The table lists the defect formation energy, outward shift of the neighbours and maximum shift of a host atom of 12 point defects in crystals that contain hydrogen, all calculated with PBE in GPAW.

| crystal | crystal structure | defect | defect formation energy (eV) | mean outward shift of neighbours (Å) | max. shift of a host atom (Å) |
|---|---|---|---|---|---|
| Ba3CaH8 | Pm-3m | Ca-on-Ba antisite, cell of 48 atoms | 0.07 | -0.20 | 0.201 |
| LuH2 | fluorite | H vacancy, cell of 23 atoms | 0.29 | -0.01 | 0.024 |
| LiH | rock salt | H vacancy, cell of 53 atoms | 0.54 | 0.05 | 0.049 |
| BaSrH4 | P4/mmm | H vacancy, cell of 23 atoms | 0.76 | -0.06 | 0.327 |
| AlH3 | Fd-3m | H vacancy, cell of 63 atoms | 1.26 | -0.04 | 0.095 |
| K2PtH6 | Fm-3m | H vacancy, cell of 35 atoms | 1.35 | 0.02 | 0.032 |
| Ti4H5 | P-42m | Ti vacancy, cell of 35 atoms | 1.56 | -0.13 | 0.236 |
| NbH2 | fluorite | Nb vacancy, cell of 23 atoms | 1.70 | -0.04 | 0.043 |
| SrGa2H2 | P-3m1 | Ga vacancy, cell of 29 atoms | 2.11 | 0.44 | 0.445 |
| RbKH2 | R-3m | Rb vacancy, cell of 27 atoms | 2.71 | 0.24 | 0.242 |
| CaCdH4O4 | – | H vacancy (site 2 of 2), sheet, cell of 19 atoms | 2.93 | 0.11 | 0.165 |
| CsHF2 | I4/mcm | Cs vacancy, cell of 31 atoms | 6.36 | 0.19 | 0.377 |

The table shows a tendency for the defect formation energy to rise along with the outward shift of the neighbours. Compare the H vacancy in LuH2 and the Ti vacancy in Ti4H5: the outward shift of the neighbours is -0.01 Å for the H vacancy in LuH2 and -0.13 Å for the Ti vacancy in Ti4H5, while the defect formation energy is 0.29 eV and 1.56 eV. Against the tendency, the defect formation energy of the H vacancy in LuH2 is lower. No crystal in the table exceeds the defect formation energy of the Cs vacancy in CsHF2, and none falls below that of the Ca-on-Ba antisite in Ba3CaH8. The defects are neutral, and their energies are for atoms exchanged with the pure elements.